## Crystals of three elements: bulk modulus, density and volume per atom

The entries in the table are the bulk modulus, density and volume per atom of 13 crystals of three elements, computed with PET-OMat-S in UPET. Unlike the other columns, the mean atomic mass needs no calculation. It is fixed by the formula alone.

| crystal | bulk modulus (GPa) | density (g/cm³) | volume per atom (Å³) | mean atomic mass (u) |
|---|---|---|---|---|
| Mn2CoIr (C2/m) | 123.5 | 12.774 | 11.7 | 90 |
| Al3Ga2Ni5 (P4/mmm) | 154.4 | 7.026 | 12.1 | 51 |
| CoCuPt (I4mm) | 180.6 | 13.569 | 13.0 | 106 |
| Ti2CoCu (P4mm) | 137.3 | 6.574 | 13.8 | 55 |
| Fe3CoPt4 (C2/m) | 188.7 | 15.072 | 13.9 | 126 |
| TiIrGe2 (Pmn2_1) | 140.2 | 9.729 | 16.4 | 96 |
| Zr4AsP7 (Pm) | 119.0 | 5.291 | 17.2 | 55 |
| Mg6AgAu (P4/mmm) | 48.7 | 4.718 | 19.8 | 56 |
| Ge2SeS (P4/mmm) | 68.7 | 4.945 | 21.5 | 64 |
| ZnSn3S4 (Pm-3m) | 56.0 | 4.928 | 23.2 | 69 |
| Zn5Te4S (I4/mmm) | 29.1 | 5.982 | 24.1 | 87 |
| CdSnP2 (I-42d) | 55.2 | 4.641 | 26.2 | 73 |
| In2TeS (R-3m) | 46.6 | 5.997 | 26.9 | 97 |

The highest bulk modulus in the table belongs to Fe3CoPt4 (188.7 GPa), the lowest to Zn5Te4S (29.1 GPa). As a rule, though not always, a crystal with a larger volume per atom has a lower bulk modulus.

An exception is found in Fe3CoPt4 and Mn2CoIr, where the crystal with the larger volume per atom, Fe3CoPt4 (13.9 Å³ against 11.7 Å³), has the higher bulk modulus, 188.7 GPa against 123.5 GPa. Another case of this kind is ZnSn3S4 compared with Mg6AgAu. Although the volume per atom of ZnSn3S4 (23.2 Å³) is larger than that of Mg6AgAu (19.8 Å³), the bulk modulus of ZnSn3S4 (56.0 GPa) is higher than that of Mg6AgAu (48.7 GPa). Taking the 4 crystals that contain cobalt as one group and the rest as another, the mean bulk modulus comes to 157.5 GPa and 79.8 GPa.